Listed are 10 point defects in crystals that contain nitrogen with their maximum gap near the Fermi level, distance to the site's neighbours and substitution energy, as calculated in VASP with PBEsol.

```
crystal   crystal structure                                                              defect  max. gap near the Fermi level (eV)  mean distance to neighbours (Å)  substitution energy (eV)
Y2ScInN4               R-3m                                          Sn-doped, cell of 32 atoms                               0.973                             2.32                       4.8
InN                wurtzite                                          Bi-doped, cell of 36 atoms                               0.245                             2.30                       1.9
Sc2InN3               P-3m1                                           C-doped, cell of 24 atoms                               0.746                             2.27                       3.6
Mg3H3N                Pm-3m                                          Li-doped, cell of 28 atoms                               3.113                             2.13                       2.0
InAlN2                   Cm  O-doped, +1% biaxial strain in the (10-10) plane, cell of 32 atoms                               0.570                             2.12                      −1.6
Ge2SiN4                  Cc                                          In-doped, cell of 28 atoms                               2.233                             2.06                       2.7
Ga3AlN4               P-43m                                          Mg-doped, cell of 32 atoms                               2.212                             2.04                       3.0
GaN                wurtzite                                          Al-doped, cell of 36 atoms                               2.019                             1.90                      −1.8
ScGaN2                 P3m1                                          Si-doped, cell of 36 atoms                               2.017                             1.80                      −0.2
Ge3N4                P6_3/m                                          Si-doped, cell of 28 atoms                               2.149                             1.75                      −2.4
```

The largest distance to the site's neighbours was found for Sn-doped Y2ScInN4, at 2.32 Å. The smallest distance to the site's neighbours was that of Si-doped Ge3N4, at 1.75 Å. Where the substitution energy was higher, the distance to the site's neighbours was mostly larger too. Mg-doped Ga3AlN4 and Bi-doped InN did not fit the tendency. Mg-doped Ga3AlN4 had the higher substitution energy, 3.0 eV against 1.9 eV, and still the smaller distance to the site's neighbours, 2.04 Å against 2.30 Å. Of the crystals listed, 4 contain indium. Their mean distance to the site's neighbours was 2.25 Å, that of the others 1.95 Å. The defects are neutral, and their energies are for atoms exchanged with the pure elements.